Density and volume per atom of crystals that contain osmium

The table below lists the density and volume per atom of 6 crystals that contain osmium, calculated with PBE in the unnamed plane-wave code.

```
crystal              density (g/cm³)  volume per atom (Å³)
SrOs (P4/mmm)                  10.66                 21.64
LiOs2 (P6/mmm)                 14.94                 14.35
PdOs3 (Cu3Au type)             19.47                 14.44
RhOs2 (cubic Laves)            17.24                 15.52
CaOs3 (I4/mmm)                 15.65                 16.20
Al3Os (I4/mmm)                  7.75                 14.52
```

The largest volume per atom in the table belonged to SrOs, at 21.64 Å³, and the smallest to LiOs2, at 14.35 Å³. The data showed no consistent trend between the volume per atom and the density.

Density was obtained as the mean atomic mass divided by the volume per atom. With mass in u and volume in Å³, the quotient was multiplied by 1.6605 to give g/cm³. PdOs3 (14.44 Å³) and Al3Os (14.52 Å³) were nearly equal in volume per atom. The density, however, was 19.47 g/cm³ for PdOs3 and 7.75 g/cm³ for Al3Os.